## Crystals of four elements: formation energy and net spin moment per atom

This table covers 19 crystals of four elements. Its columns give the formation energy and net spin moment per atom, computed with PBE using VASP 6.6.1. The mean atomic mass is the exception among the columns. It follows from the formula alone.

\begin{tabular}{lrrrr}
\hline
crystal & structure & formation energy (eV/atom) & mean atomic mass (u) & net moment per atom (μB) \\
\hline
Mn3Pt3SbP2 & P-6 & -0.25 & 104 & 1.23 \\
LaMnCrGe2 & I-4m2 & -0.38 & 78 & 0.92 \\
Na2HfCoO4 & C2/m & -2.12 & 43 & 0.38 \\
LaCr2Al8Tl2 & Cmcm & -0.01 & 67 & 0.34 \\
V4Ni4Si3Pb & P-43m & -0.15 & 61 & 0.33 \\
SrRu2PbO6 & P4mm & -1.36 & 59 & 0.32 \\
Sc2CoRuO6 & C2/m & -2.09 & 35 & 0.30 \\
Y4TiNi3O12 & P-1 & -2.55 & 39 & 0.20 \\
La11MnNi3Ge6 & Cm & -0.63 & 105 & 0.16 \\
Nb10FeBi4Sb & I422 & 0.09 & 121 & 0.16 \\
K2La2V3O10 & I4/mmm & -2.69 & 39 & 0.14 \\
LaTiAl2O6 & I-42m & -2.94 & 34 & 0.10 \\
Zr6Zn16Co6Cu & Fm-3m & -0.21 & 69 & 0.08 \\
ZnCrSeS & Cm & -0.46 & 57 & 0.00 \\
CaNi2BiSb & P4/nmm & -0.39 & 98 & 0.00 \\
VFeBC & Pnma & -0.24 & 32 & 0.00 \\
Ti6Co16SiAs6 & Fm-3m & -0.45 & 59 & 0.00 \\
ScV2Ru5B2 & Cmmm & -0.47 & 67 & 0.00 \\
LaMg2Ni6Cu3 & P6\_3/mmc & -0.22 & 61 & 0.00 \\
\hline
\end{tabular}

Compare Mn3Pt3SbP2 and La11MnNi3Ge6. Their mean atomic mass is nearly the same, 104 u and 105 u. Their net spin moment per atom is clearly different, 1.23 μB and 0.16 μB. Put the mean atomic mass next to the net spin moment per atom. No clear pattern shows up in this set.